# The mean nearest-neighbour distance, elastic constant C44 and elastic constant C12 of crystals that contain gallium

Listed below are the mean nearest-neighbour distance, elastic constant C44 and elastic constant C12 of 13 crystals that contain gallium, as calculated in the unnamed plane-wave code with PBE.

| crystal | structure | mean nearest-neighbour distance (Å) | C44 (GPa) | C12 (GPa) |
|---|---|---|---|---|
| Al2Ga2SbAs3 | R3m | 2.50 | 32 | 36 |
| Y2ScGaN4 | I4/mmm | 2.32 | 120 | 96 |
| GaIn3O6 | R-3 | 2.08 | 48 | 113 |
| Ga5As2P3 | R3m | 2.40 | 42 | 39 |
| GaAuGeSe4 | I-4 | 2.46 | 23 | 22 |
| AlGaSeO6 | P-42_1m | 1.86 | 117 | 140 |
| Sc4GaN5 | I4/mmm | 2.20 | 156 | 63 |
| Y2Sc3GaN6 | R3 | 2.10 | 98 | 152 |
| AlGa4As5 | I-4m2 | 2.48 | 51 | 20 |
| ScGaAu2S4 | P-3m1 | 2.36 | 9 | 33 |
| Lu2Ga8Cu | P4/mmm | 2.76 | 31 | 39 |
| LuAlGa2O6 | R3 | 1.95 | 69 | 154 |
| GaIn2SbAs2 | P-3m1 | 2.83 | 30 | 45 |

Among these crystals, the mean nearest-neighbour distance is largest for GaIn2SbAs2 (2.83 Å) and smallest for AlGaSeO6 (1.86 Å). As a general tendency, rather than a rule, the crystals with a larger mean nearest-neighbour distance are those with a lower elastic constant C12. GaIn2SbAs2 departs from this tendency: its mean nearest-neighbour distance is larger than that of GaAuGeSe4 (2.83 Å against 2.46 Å), yet its elastic constant C12 is higher (45 GPa against 22 GPa).